### Minimum direct gaps in a set of crystals of space group P2_13

The table lists 15 crystals of space group P2_13 with their minimum direct gaps, calculated with PBEsol in Quantum ESPRESSO. The mean atomic mass needs no calculation beyond the formula itself.

```
crystal   minimum direct gap (eV)  mean atomic mass (u)
SiO2                         5.66                  20.0
NaClO3                       5.60                  21.3
NaBrO3                       4.39                  30.2
CO2                          4.16                  14.7
NaIO3                        3.82                  39.6
HfSO                         3.54                  75.5
GeO2                         3.33                  34.9
ZrSO                         3.04                  46.4
NaO3F                        2.79                  18.0
Hg3PClO4                     2.60                  81.4
SnO2                         2.20                  50.2
IrAsSe                       1.77                 115.4
OsSi                         0.56                 109.2
SnSO                         0.34                  55.6
RuSi                         0.33                  64.6
```

The largest minimum direct gap belongs to SiO2, at 5.66 eV. The smallest belongs to RuSi, at 0.33 eV. A larger minimum direct gap tends to go with a lower mean atomic mass in this table.

NaIO3 and NaO3F go against this tendency: NaIO3 has the larger minimum direct gap (3.82 eV against 2.79 eV), yet its mean atomic mass, 39.6 u, is higher than that of NaO3F, 18.0 u. One element descends its group in the series NaClO3 5.60 eV, NaBrO3 4.39 eV, NaIO3 3.82 eV, and the minimum direct gap becomes smaller at each step.